# Volume per atom and basal-plane product of resistivity and mean free path for a set of crystals of space group I4/mmm

Using the unnamed code with r2SCAN, we calculated the volume per atom and basal-plane product of resistivity and mean free path of 19 crystals of space group I4/mmm. Here are the numbers. Unlike the other columns, the mean atomic mass is simply worked out from the formula.

| crystal | volume per atom (Å³) | mean atomic mass (u) | basal-plane product of resistivity and mean free path (×10⁻¹⁶ Ω m²) |
|---|---|---|---|
| Ti2NbCN2 | 10.139 | 38.1 | 6.535 |
| Nb2VCN2 | 10.410 | 46.1 | 4.711 |
| Nb2MoCN2 | 10.744 | 53.6 | 4.808 |
| HfTi2C3 | 11.004 | 51.7 | 31.234 |
| InNi2Cu | 12.905 | 73.9 | 13.649 |
| WSi2 | 13.412 | 80.0 | 55.191 |
| PtRhIr2 | 14.330 | 170.6 | 3.993 |
| TaSi2 | 14.505 | 79.0 | 11.643 |
| Pt2Rh | 14.771 | 164.4 | 3.429 |
| PdPt3 | 15.158 | 172.9 | 4.516 |
| Nb2CuRu | 15.221 | 87.6 | 8.077 |
| Al4Pt | 15.391 | 60.6 | 8.247 |
| Pt2Mo | 15.474 | 162.0 | 26.745 |
| Pt2W | 15.490 | 191.3 | 31.707 |
| TiAl2 | 15.988 | 33.9 | 11.538 |
| TaPt2 | 16.154 | 190.4 | 14.092 |
| NbPt2 | 16.236 | 161.0 | 14.660 |
| Ti2Ta3 | 17.599 | 127.7 | 4.538 |
| Pt2Sn | 19.275 | 169.6 | 10.991 |

For the basal-plane product of resistivity and mean free path, the range runs from 3.429 ×10⁻¹⁶ Ω m² for Pt2Rh up to 55.191 ×10⁻¹⁶ Ω m² for WSi2. We see no clear link between the basal-plane product of resistivity and mean free path and the volume per atom for these crystals. HfTi2C3 and Pt2W have nearly the same basal-plane product of resistivity and mean free path (31.234 ×10⁻¹⁶ Ω m² and 31.707 ×10⁻¹⁶ Ω m²), but clearly different volumes per atom: 11.004 Å³ for HfTi2C3 and 15.490 Å³ for Pt2W. These results do not tell us which of the crystals can be made. Some of them exist only on paper.